# Calculated density, bulk modulus, band gap and mean nearest-neighbour distance of crystals of space group Pm that contain arsenic

Calculated values of density, bulk modulus, band gap and mean nearest-neighbour distance for 9 crystals of space group Pm that contain arsenic follow. Method: PBEsol. Program: unnamed code.

```
crystal	density (g/cm³)	bulk modulus (GPa)	band gap (eV)	mean nearest-neighbour distance (Å)
Li6AsPO8	2.849	69.9	4.72	1.74
Al3GaAs2P2	3.490	78.8	1.24	2.39
AlGa3As2P2	4.341	77.6	1.17	2.38
Al4Ga2Sb3As3	4.494	60.5	0.39	2.52
GaIn3AsP3	4.894	66.7	0.23	2.47
Al3In5Sb6As2	5.184	47.1	0.00	2.64
AlGa5As3N3	5.472	106.5	0.00	2.11
In6Sb3As2P	5.551	49.3	0.00	2.66
AlGa2InBiSbAs2	5.712	53.7	0.00	2.54
```

In most cases, the mean nearest-neighbour distance is smaller where the bulk modulus is higher. Compare Al3GaAs2P2 and Li6AsPO8: bulk modulus 78.8 GPa against 69.9 GPa, mean nearest-neighbour distance 2.39 Å against 1.74 Å. Despite the higher bulk modulus, Al3GaAs2P2 has the larger mean nearest-neighbour distance.